Computed values of the density and basal-plane product of resistivity and mean free path are given for 16 crystals of space group P-3m1. We used PBE within VASP.

```
crystal,density (g/cm³),basal-plane product of resistivity and mean free path (×10⁻¹⁶ Ω m²)
TaW2,18.155,9.00
Au5Mo,16.992,22.89
CoIr,16.014,4.71
Ni3Ag2Au,11.429,10.04
TiTa2C3,11.311,8.94
Pt2Ge3,10.984,8.00
CoRu,10.645,5.97
Hf2TiC3,10.354,26.67
ZrHf,9.768,15.56
HfNbC2,9.720,11.51
Al3CoRu2,7.300,9.19
Al2FeCo3,6.866,15.78
Al3Ni2Ru,6.556,10.97
ZrTi2N3,6.064,7.90
Li2MgAg3,5.904,9.76
YAl2Ge2,4.550,13.15
```

Hf2TiC3 has the largest basal-plane product of resistivity and mean free path in the table, at 26.67 ×10⁻¹⁶ Ω m². CoIr has the smallest, at 4.71 ×10⁻¹⁶ Ω m². In this set, the density does not follow the basal-plane product of resistivity and mean free path in any clear way. The basal-plane product of resistivity and mean free path barely separates TaW2 (9.00 ×10⁻¹⁶ Ω m²) from TiTa2C3 (8.94 ×10⁻¹⁶ Ω m²). The density does, with 18.155 g/cm³ against 11.311 g/cm³. We separate the 3 crystals that contain hafnium from the rest. Their mean basal-plane product of resistivity and mean free path is 17.91 ×10⁻¹⁶ Ω m², against 10.48 ×10⁻¹⁶ Ω m² for the others.